Calculated product of resistivity and mean free path and density of states at the Fermi level of crystals that contain silicon

This page collects calculated product of resistivity and mean free path and density of states at the Fermi level for 6 crystals that contain silicon. The calculations used PBEsol as implemented in VASP.

```
crystal,structure,resistivity × mean free path (×10⁻¹⁶ Ω m²),DOS at the Fermi level (states/eV per atom)
TaSi2,Cmcm,12.858,0.430
HfSi2,Fddd,12.376,0.301
TiSi2,fluorite,7.667,1.248
TiSi2,Fddd,12.255,0.378
ZrCo2Si2,I4/mmm,12.337,0.485
HfCoNiSi2,I-4m2,10.565,0.716
```

The product of resistivity and mean free path is largest for TaSi2 and smallest for TiSi2 (fluorite), with values of 12.858 ×10⁻¹⁶ Ω m² and 7.667 ×10⁻¹⁶ Ω m². There is a general tendency for the product of resistivity and mean free path to be smaller in crystals where the density of states at the Fermi level is higher. An exception appears with TaSi2, whose density of states at the Fermi level of 0.430 states/eV per atom exceeds that of HfSi2 (0.301 states/eV per atom). Its product of resistivity and mean free path, 12.858 ×10⁻¹⁶ Ω m², is nevertheless larger than that of HfSi2, 12.376 ×10⁻¹⁶ Ω m².